Computed density of states near the Fermi level and work function of films with (100) faces

Computed values of the density of states near the Fermi level and work function are given for 8 films with (100) faces. We used revPBE within SIESTA 5.4.2. All structures had been relaxed with PBE before these calculations.

| crystal | crystal structure | film | DOS within 0.2 eV of the Fermi level (states/eV per atom) | work function (eV) |
|---|---|---|---|---|
| Hf4CuAu(100) | C2/m | 11.4 Å | 1.6 | 3.278 |
| La2Sb(100) | I4/mmm | 9.3 Å | 1.3 | 1.877 |
| TiCo2MoSi2(100) | Pmn2_1 | 7.2 Å | 1.0 | 4.137 |
| Fe7Co2C3(100) | – | 8 Å, Co at the surface | 0.9 | 3.719 |
| NiSi(100) | Pnma | 5.2 Å | 0.7 | 4.696 |
| CuSe2(100) | Pnnm | 7.6 Å | 0.6 | 4.729 |
| ZrMoTe8(100) | P422 | 19.7 Å | 0.6 | 4.641 |
| Ni2SiGe(100) | P2_1 | 9.3 Å | 0.4 | 4.342 |

In most cases, the crystals with a higher density of states near the Fermi level have a smaller work function. An exception appears for NiSi(100) and Ni2SiGe(100). Their densities of states near the Fermi level are 0.7 states/eV per atom and 0.4 states/eV per atom, so the density of states near the Fermi level of NiSi(100) is higher. Their work functions are 4.696 eV and 4.342 eV, so the work function of NiSi(100) is larger.